**Calculated minimum direct gaps of crystals of space group R3**

This table holds calculated minimum direct gaps for 12 crystals of space group R3. The method is rSCAN, the program VASP 6.6.1. Before these calculations, all structures had been relaxed with PBEsol. The formula alone fixes the mean atomic mass, so it is not a result of the calculations.

<table>
<tr><th>crystal</th><th>mean atomic mass (u)</th><th>minimum direct gap (eV)</th></tr>
<tr><td>Li2WSnSe6</td><td>79.03</td><td>0.31</td></tr>
<tr><td>La5LuO9</td><td>67.57</td><td>4.40</td></tr>
<tr><td>La5YO9</td><td>61.83</td><td>4.41</td></tr>
<tr><td>La5ScO9</td><td>58.90</td><td>4.34</td></tr>
<tr><td>HfZn2SnO6</td><td>52.40</td><td>3.34</td></tr>
<tr><td>Li2WSnS6</td><td>50.88</td><td>0.77</td></tr>
<tr><td>Y3SbO6</td><td>48.45</td><td>3.31</td></tr>
<tr><td>AlIn3O6</td><td>46.74</td><td>2.50</td></tr>
<tr><td>ScFe2BiO6</td><td>46.16</td><td>1.64</td></tr>
<tr><td>ScGa3O6</td><td>35.01</td><td>4.17</td></tr>
<tr><td>ScAl2InO6</td><td>30.97</td><td>4.20</td></tr>
<tr><td>Na2TiMoO6</td><td>28.58</td><td>2.39</td></tr>
</table>

La5YO9 has the largest minimum direct gap, 4.41 eV, and Li2WSnSe6 the smallest, 0.31 eV. The minimum direct gap does not follow the mean atomic mass in any clear way here.

Calculations of this kind do not show whether all these crystals can be made. Some exist only on paper.